Calculated lattice parameter a and basal-plane product of resistivity and mean free path for crystals of space group P4mm that contain germanium

Here we look at 12 crystals of space group P4mm that contain germanium. For each one, the table gives the lattice parameter a and basal-plane product of resistivity and mean free path as calculated with PBEsol using the unnamed plane-wave code.

```
crystal     a (Å)  basal-plane product of resistivity and mean free path (×10⁻¹⁶ Ω m²)
Zr2Ti2SiGe  3.798                                                               15.483
Ti2W2SiGe   3.671                                                               10.043
Ti2Mo2SiGe  3.637                                                                9.441
Ni2Pt2SiGe  3.574                                                               26.420
TaV2MoGe2   3.550                                                                9.534
Ti2V2SiGe   3.520                                                               12.501
TiTaGe2     3.471                                                                8.229
TiWGe2      3.367                                                                9.170
TiMoGe2     3.363                                                                8.992
TaWSi2Ge2   3.278                                                               16.334
WMoSi3Ge    3.222                                                               56.140
VWSi3Ge     3.185                                                               16.120
```

Comparing basal-plane product of resistivity and mean free path and lattice parameter a in this table, no clear relation between the two appears. Here is another way to group the data. Taking only the 5 crystals that contain tungsten, the mean lattice parameter a is 3.345 Å. All the others give 3.559 Å. The largest lattice parameter a belongs to Zr2Ti2SiGe, at 3.798 Å. At the other end sits VWSi3Ge, whose lattice parameter a of 3.185 Å is the smallest in the table.